**Formation energy, density and mean nearest-neighbour distance for a set of crystals that contain niobium**

Below are the formation energy, density and mean nearest-neighbour distance of 11 crystals that contain niobium. The values are results of PBEsol calculations carried out with the unnamed code. Whether all of these crystals can actually be made is not shown by such calculations. Several exist only on paper.

| crystal | formation energy (eV/atom) | density (g/cm³) | mean nearest-neighbour distance (Å) |
|---|---|---|---|
| NbPt3 (Cu3Au type) | -0.5354 | 18.255 | 2.794 |
| ZrHf3Nb4N8 (P-6m2) | -1.5587 | 10.535 | 2.208 |
| Ta3Nb4VC6N2 (Cm) | -0.4905 | 10.152 | 2.184 |
| NbAlRu2 (P4/mmm) | -0.5693 | 9.304 | 2.643 |
| Ta3NbSe8 (C2/m) | -0.6451 | 8.212 | 2.542 |
| Nb3Al5Co4 (Pm) | -0.2504 | 6.561 | 2.585 |
| BaSrTiNbO6 (P4/nmm) | -3.1058 | 6.019 | 2.143 |
| NbNiO4 (P2/c) | -1.8458 | 5.894 | 1.906 |
| Sr2TiNbO6 (I4/m) | -3.1172 | 5.549 | 2.108 |
| TiNb2VO8 (Immm) | -2.7104 | 5.240 | 1.975 |
| NbV3O8 (Cm) | -2.4773 | 4.408 | 1.844 |

With -0.2504 eV/atom, Nb3Al5Co4 has the highest formation energy in the table, while Sr2TiNbO6 has the lowest, -3.1172 eV/atom. The mean nearest-neighbour distance and the formation energy tend to increase together: crystals with a larger mean nearest-neighbour distance mostly have a higher formation energy. One exception is BaSrTiNbO6. Its mean nearest-neighbour distance is larger than that of NbNiO4 (2.143 Å against 1.906 Å), but its formation energy, -3.1058 eV/atom, is lower than that of NbNiO4, -1.8458 eV/atom. Averaged over the 5 crystals that contain oxygen, the formation energy is -2.6513 eV/atom, compared with -0.6749 eV/atom for the remaining crystals.